On the Fermi velocity, density and degree of spin polarisation near the Fermi level of crystals of two elements

For 6 crystals of two elements I calculated the Fermi velocity, density and degree of spin polarisation near the Fermi level with PBE, using VASP 6.6.1, and the following table sets out the results. The mean atomic mass is taken from the formula, so it is not a calculated result like the rest of the table.

```
crystal   structure  mean Fermi velocity (×10⁵ m/s)  mean atomic mass (u)  density (g/cm³)  degree of spin polarisation (%)
Co2Rh          Immm                            2.92                    74             10.0                               49
Mn3Al        I4/mmm                            2.60                    48              6.3                               52
GaFe3         Fm-3m                            2.52                    59              8.3                               45
Ni3Sn          R-3m                            1.86                    74              8.6                               58
FeCu3    Cu3Au type                            1.67                    62              8.4                               84
CrSe      NiAs type                            3.44                    65              5.8                               36
```

As a rough rule, the higher the degree of spin polarisation near the Fermi level, the lower the Fermi velocity, with some exceptions. Not every pair fits. For Co2Rh and GaFe3 the degree of spin polarisation near the Fermi level is 49 % and 45 %, the Fermi velocity 2.92 ×10⁵ m/s and 2.52 ×10⁵ m/s, so Co2Rh has the higher Fermi velocity in spite of its higher degree of spin polarisation near the Fermi level.